This table holds calculated maximum atomic spin moment and maximum gap near the Fermi level for 9 zinc vacancies in crystals that contain oxygen, obtained with r2SCAN in VASP. All structures had first been relaxed with PBEsol.

```json
[
  {"crystal": "ZnO", "crystal structure": "I4/mmm", "defect": "Zn vacancy, −0.8% biaxial strain in the (001) plane, cell of 31 atoms", "max. spin moment of an atom (μB)": 0.1, "max. gap near the Fermi level (eV)": 1.58},
  {"crystal": "MgZn3O4", "crystal structure": "Amm2", "defect": "Zn vacancy (site 1 of 2), cell of 31 atoms", "max. spin moment of an atom (μB)": 0.3, "max. gap near the Fermi level (eV)": 1.64},
  {"crystal": "InGaZnO4", "crystal structure": "R3m", "defect": "Zn vacancy, cell of 27 atoms", "max. spin moment of an atom (μB)": 0.4, "max. gap near the Fermi level (eV)": 1.76},
  {"crystal": "Zn3AlInO6", "crystal structure": "R3m", "defect": "Zn vacancy (site 2 of 3), cell of 32 atoms", "max. spin moment of an atom (μB)": 0.4, "max. gap near the Fermi level (eV)": 2.05},
  {"crystal": "CaMgZnO3", "crystal structure": "P3m1", "defect": "Zn vacancy, cell of 23 atoms", "max. spin moment of an atom (μB)": 0.4, "max. gap near the Fermi level (eV)": 2.30},
  {"crystal": "MgZnO2", "crystal structure": "P3m1", "defect": "Zn vacancy, cell of 35 atoms", "max. spin moment of an atom (μB)": 0.3, "max. gap near the Fermi level (eV)": 2.43},
  {"crystal": "Zn2SiO4", "crystal structure": "I-42d", "defect": "Zn vacancy, cell of 27 atoms", "max. spin moment of an atom (μB)": 0.2, "max. gap near the Fermi level (eV)": 3.49},
  {"crystal": "HfZn2GeO6", "crystal structure": "R3", "defect": "Zn vacancy (site 2 of 2), cell of 39 atoms", "max. spin moment of an atom (μB)": 0.2, "max. gap near the Fermi level (eV)": 3.89},
  {"crystal": "ZnBe3O4", "crystal structure": "I-42m", "defect": "Zn vacancy, +0.5% biaxial strain in the (001) plane, cell of 39 atoms", "max. spin moment of an atom (μB)": 0.3, "max. gap near the Fermi level (eV)": 4.74}
]
```

Of all entries, the maximum gap near the Fermi level was largest for the Zn vacancy in ZnBe3O4 (4.74 eV) and smallest for the Zn vacancy in ZnO (1.58 eV). The values showed no evident connection between maximum atomic spin moment and maximum gap near the Fermi level.